### Mean nearest-neighbour distance, formation energy and band gap for a set of crystals that contain oxygen

Listed: mean nearest-neighbour distance, formation energy and band gap of 15 crystals that contain oxygen, computed with LDA in CP2K. The mean atomic mass column is fixed by composition and is not a result of the calculations.

```
crystal             mean nearest-neighbour distance (Å)  formation energy (eV/atom)  mean atomic mass (u)  band gap (eV)
Al2O3 (R-3c)                                     1.8439                       -3.39                 20.39            6.4
AsP2H5O10 (P-1)                                  1.2655                       -1.76                 16.77            4.1
MgTiO3 (R-3)                                     1.8892                       -3.24                 24.03            3.6
KScO2 (R-3m)                                     2.2496                       -3.13                 29.01            3.5
CaLa2TiO6 (P2_1/c)                               2.0642                       -3.60                 46.18            3.3
AlSbO3 (R3m)                                     1.8924                       -2.29                 39.35            2.7
Zn2Al3GaO8 (Cm)                                  1.8864                       -2.56                 29.24            2.4
Bi2O3 (Fd-3m)                                    2.1360                       -1.17                 93.19            2.2
Cs2HgO2 (I4/mmm)                                 2.3082                       -1.19                 99.68            2.1
MgTi2GeO6 (R3)                                   1.9169                       -2.83                 28.87            1.5
CsAgO (I4/mmm)                                   2.3194                       -0.89                 85.59            1.4
ZrTiGe2O8 (Immm)                                 1.9096                       -2.72                 34.36            1.3
AlInCu2O4 (R-3m)                                 1.8830                       -1.70                 41.61            0.6
Sb2SeO2 (I4/mmm)                                 2.4316                       -0.92                 70.90            0.0
Zr6Al2CO (C2/m)                                  2.3707                       -1.08                 62.93            0.0
```

The formation energy ranges from -3.60 eV/atom for CaLa2TiO6 to -0.89 eV/atom for CsAgO. Where the band gap is larger, the formation energy is usually lower.

Against this trend, the formation energy of AsP2H5O10 (-1.76 eV/atom) is higher than that of MgTi2GeO6 (-2.83 eV/atom), even though the band gap of AsP2H5O10 (4.1 eV) is larger than that of MgTi2GeO6 (1.5 eV). One more exception concerns Bi2O3 and ZrTiGe2O8. The band gap is larger for Bi2O3 (2.2 eV) than for ZrTiGe2O8 (1.3 eV), while the formation energy of Bi2O3 (-1.17 eV/atom) is higher than that of ZrTiGe2O8 (-2.72 eV/atom). The 4 crystals that contain titanium have a mean formation energy of -3.10 eV/atom, the others a mean of -1.83 eV/atom. Calculations of this kind do not show whether all of these crystals can be made. Some exist only on paper.